The table lists the band gaps of 8 crystals that contain rubidium, calculated with LDA in GPAW 26.7.0. All calculations use structures relaxed earlier with PBEsol. Mean atomic mass comes from the formula, not from the calculations.

```
crystal       structure  mean atomic mass (u)  band gap (eV)
RbCdH2I3O            Cc                    75            2.5
Rb2Ge2Br3Cl3      P-4m2                    66            0.4
CsRbTl2BrCl5       Imm2                    88            0.6
RbInTe2          I4/mcm                   114            0.9
Rb2NaTi2AgO6         C2                    41            2.3
CsRbW4O12         F-43m                    64            0.0
Cs2RbKS6             Cm                    58            1.3
Rb4PdPtC4          C2/m                    69            1.3
```

The band gap ranges from 0.0 eV for CsRbW4O12 to 2.5 eV for RbCdH2I3O. The mean atomic mass does not follow the band gap in any clear way here.

Band gaps calculated with LDA are usually smaller than measured ones.